## Calculated density of states near the Fermi level and distance to the site's neighbours of point defects in crystals that contain copper

The following table contains calculated density of states near the Fermi level and distance to the site's neighbours for 7 point defects in crystals that contain copper. The calculations used PBEsol as implemented in the unnamed plane-wave code.

```
crystal     crystal structure                      defect  DOS within 0.4 eV of the Fermi level (states/eV per atom)  mean distance to neighbours (Å)
Al2Cu                  I4/mcm                    6.25% Nb                                                       0.37                           2.6367
Al4CuAu                  Cmme                    12.5% Cd                                                       0.38                           3.0031
Cu3BiSe4                I-42m  Sn-doped, cell of 32 atoms                                                       0.52                           2.6032
Al3NiCuPt                 R3m                    14.3% Pb                                                       0.50                           2.7181
Ca2Al7Cu                 Cmm2  Zn-doped, cell of 30 atoms                                                       0.27                           2.5848
Al2Cu3Pt5                C2/m                    6.67% Zn                                                       0.48                           2.6699
TaNbCo3Cu3              P-6m2                    16.7% Mn                                                       0.69                           2.5618
```

Of the crystals listed, Al4CuAu with 12.5% Cd has the largest distance to the site's neighbours (3.0031 Å) and TaNbCo3Cu3 with 16.7% Mn the smallest (2.5618 Å). In this table the distance to the site's neighbours and the density of states near the Fermi level show no clear relation.